The table below lists the distance to the site's neighbours, change in volume per atom and substitution energy of 8 point defects in crystals that contain sulfur, all calculated with PBE+D3(BJ) in VASP 6.6.1.

```
crystal    crystal structure                                                                 defect  mean distance to neighbours (Å)  change in volume (%)  substitution energy (eV)
ZrWS4                  P-6m2                                              V-doped, cell of 24 atoms                             2.37                 −3.16                      1.19
Al4TeSeS2               P3m1                                             Ge-doped, cell of 32 atoms                             2.60                 −1.19                      0.93
ZrPdWS6                   Cm                                             Bi-doped, cell of 27 atoms                             2.96                  1.62                      1.05
Hf3SeS5                 P3m1                                              V-doped, cell of 36 atoms                             2.43                 −1.97                      2.96
Sn2SeS3                 P3m1                                              V-doped, cell of 36 atoms                             2.40                 −1.85                     −0.49
GaS                 P6_3/mmc  Ge-doped, −2.25% biaxial strain in the (0001) plane, cell of 32 atoms                             2.42                  0.04                      1.84
PtSeS                  P-3m1                                              P-doped, cell of 24 atoms                             2.42                 −0.92                      0.30
W3MoSe7S                P3m1                                             Re-doped, cell of 36 atoms                             2.52                 −0.75                      1.36
```

The highest substitution energy belongs to V-doped Hf3SeS5 (2.96 eV). The lowest substitution energy belongs to V-doped Sn2SeS3 (−0.49 eV). We see no clear link between the distance to the site's neighbours and the substitution energy among these crystals. The distance to the site's neighbours is almost identical for V-doped Sn2SeS3 and Ge-doped GaS, 2.40 Å against 2.42 Å, yet their substitution energies differ clearly, −0.49 eV against 1.84 eV. Throughout, the defects carry no charge, and the atoms added or removed are exchanged with the pure elements.